I calculated the elastic constant C12, maximum zone-centre phonon frequency without LO shift and lattice parameter a of 14 crystals with the Heusler structure with PET-MAD-S 1.6, running UPET, and set out the values in the table below.

| crystal | C12 (GPa) | max. phonon at Γ, no LO shift (cm⁻¹) | a (Å) |
|---|---|---|---|
| CuAuPt2 | 213 | 160.3 | 6.25 |
| NbAgRu2 | 190 | 212.3 | 6.22 |
| TaNb2W | 128 | 184.8 | 6.54 |
| TiNbMo2 | 116 | 246.8 | 6.42 |
| Cu2AgSn | 100 | 154.3 | 6.30 |
| TiNbRu2 | 98 | 246.6 | 6.26 |
| CuAg2Sn | 90 | 140.6 | 6.54 |
| LiCdAg2 | 62 | 295.2 | 6.54 |
| Li2CuBi | 48 | 332.2 | 6.45 |
| Li2ZnAl | 37 | 411.7 | 6.17 |
| Li2AlTl | 31 | 337.1 | 6.56 |
| Ca2AuP | 20 | 193.0 | 7.12 |
| Ba2AuP | 20 | 142.3 | 7.88 |
| Sr2AuP | 15 | 158.6 | 7.50 |

No crystal in the table exceeds CuAuPt2 in elastic constant C12 (213 GPa), and none falls below Sr2AuP (15 GPa). By and large, elastic constant C12 and lattice parameter a run against each other in this table.

A counterexample: TaNb2W (elastic constant C12 128 GPa, lattice parameter a 6.54 Å) and Li2ZnAl (elastic constant C12 37 GPa, lattice parameter a 6.17 Å). The elastic constant C12 of TaNb2W is higher, yet its lattice parameter a is larger. The 3 crystals that contain phosphorus have a mean elastic constant C12 of 18 GPa, the others one of 101 GPa.